### Table of formation energy and Young's modulus for crystals of space group P-3m1

The table below holds the formation energy and Young's modulus of 7 crystals of space group P-3m1. All values were calculated with PBEsol in the unnamed plane-wave code.

| crystal | formation energy (eV/atom) | Young's modulus (GPa) |
|---|---|---|
| InCu2Au | 0.1279 | 61.49 |
| Nb4W5 | −0.0651 | 265.35 |
| Ni2SnBi | −0.1719 | 128.89 |
| Ba2Ag2BiAs | −0.7109 | 66.24 |
| Sc5InN6 | −1.6793 | 350.04 |
| Sc5GaN6 | −1.7398 | 341.67 |
| Sc5AlN6 | −1.9153 | 384.12 |

As a tendency, crystals whose formation energy is higher have a lower Young's modulus. An exception is Nb4W5: its formation energy is higher than that of Ba2Ag2BiAs (−0.0651 eV/atom against −0.7109 eV/atom), yet its Young's modulus is higher (265.35 GPa against 66.24 GPa).